Overview of the bulk modulus and Debye temperature of crystals that contain indium

This table gives the bulk modulus and Debye temperature of 13 crystals that contain indium. All values were calculated with PET-OMat-S using UPET.

| crystal | structure | bulk modulus (GPa) | elastic Debye temperature (K) |
|---|---|---|---|
| YScIn2N4 | C2 | 159 | 526.7 |
| ScGaInN3 | Imm2 | 137 | 443.3 |
| AlIn5N6 | P31m | 131 | 425.8 |
| Y2AlInN4 | P-4m2 | 119 | 400.8 |
| Cr4GaIn | P4/nmm | 117 | 430.5 |
| GaInSbN | P3m1 | 63 | 207.4 |
| Al2GaIn3As6 | Pm | 55 | 279.3 |
| Al2In4Sb3N3 | P3m1 | 55 | 171.2 |
| Al2In3SbAs4 | Cm | 52 | 262.7 |
| AlInSbAs | Pmm2 | 49 | 251.8 |
| Ga3InSb2As2 | P3m1 | 48 | 250.9 |
| GaIn4Bi2P3 | Imm2 | 44 | 191.8 |
| AlIn6Sb4P3 | R3m | 44 | 223.0 |

Crystals with a higher Debye temperature tend to have a higher bulk modulus as well, although the trend is not without exceptions. This does not hold for Ga3InSb2As2 and Al2In4Sb3N3. Although the Debye temperature of Ga3InSb2As2 is higher (250.9 K compared with 171.2 K), its bulk modulus of 48 GPa is lower than the 55 GPa of Al2In4Sb3N3. A similar departure occurs for Al2In3SbAs4 relative to GaInSbN: the Debye temperature is higher for Al2In3SbAs4 (262.7 K versus 207.4 K), but the bulk modulus is lower for Al2In3SbAs4 (52 GPa versus 63 GPa). Averaged over the 6 crystals that contain antimony, the bulk modulus is 52 GPa. For the remaining crystals, the mean is 109 GPa.